Here we look at 13 crystals that contain cobalt. For each one, EAM calculations in LAMMPS 22 Jul 2025 gave the shear modulus and Debye temperature shown in the table.

```
crystal             shear modulus (GPa)  elastic Debye temperature (K)
Co3Ni3Cu2 (P4mm)                     72                            424
FeCoNi2 (Pmma)                       64                            407
Fe2Co3Pt (Cmmm)                      78                            383
Fe3CoNi3 (Cm)                        52                            369
Al5CoPt (Cm)                         44                            362
CoCu4 (I4/m)                         54                            362
Co4Ni2Cu5Pt (Pmm2)                   60                            355
CoNi4Pd2Pt (P4mm)                    60                            328
Fe4Co2NiPd (Pmma)                    43                            324
Co2Ni2CuPd3 (Pmm2)                   50                            318
Co2NiPt (Cmmm)                       61                            317
FeCo2Pd3 (Cm)                        47                            304
Fe2CoPt (P-6m2)                      39                            259
```

Among these crystals, Fe2CoPt has the lowest shear modulus (39 GPa) and Fe2Co3Pt the highest (78 GPa). Where the Debye temperature is higher, the shear modulus is usually higher too. One pair that goes against it is Al5CoPt (Debye temperature 362 K, shear modulus 44 GPa) and Co2NiPt (Debye temperature 317 K, shear modulus 61 GPa). Al5CoPt has the higher Debye temperature, yet its shear modulus is lower.